The maximum zone-centre phonon frequency without LO shift and volume per atom of crystals that contain tantalum

Each of the 8 crystals that contain tantalum below appears with its maximum zone-centre phonon frequency without LO shift and volume per atom. The values come from calculations with PET-OMat-S in UPET 0.3.1.

| crystal | max. phonon at Γ, no LO shift (cm⁻¹) | volume per atom (Å³) |
|---|---|---|
| Hf2TaSiC2 (P3m1) | 645.6 | 14.013 |
| Ta6Al7 (R-3m) | 509.4 | 16.314 |
| TaMoSi3Ge (P4mm) | 361.3 | 14.584 |
| Ta3VC2 (P3m1) | 643.8 | 13.227 |
| Ta4Co7Ni (C2/m) | 368.5 | 12.654 |
| Ta3VO10 (Amm2) | 1004.3 | 16.891 |
| Ta2NbMoP4 (P3m1) | 418.8 | 15.624 |
| HfTa2Nb2N5 (R3m) | 536.4 | 11.091 |

At the top of the range in volume per atom stands Ta3VO10 with 16.891 Å³. At the bottom stands HfTa2Nb2N5 with 11.091 Å³. In this set, the volume per atom does not follow the maximum zone-centre phonon frequency without LO shift in any recognizable way.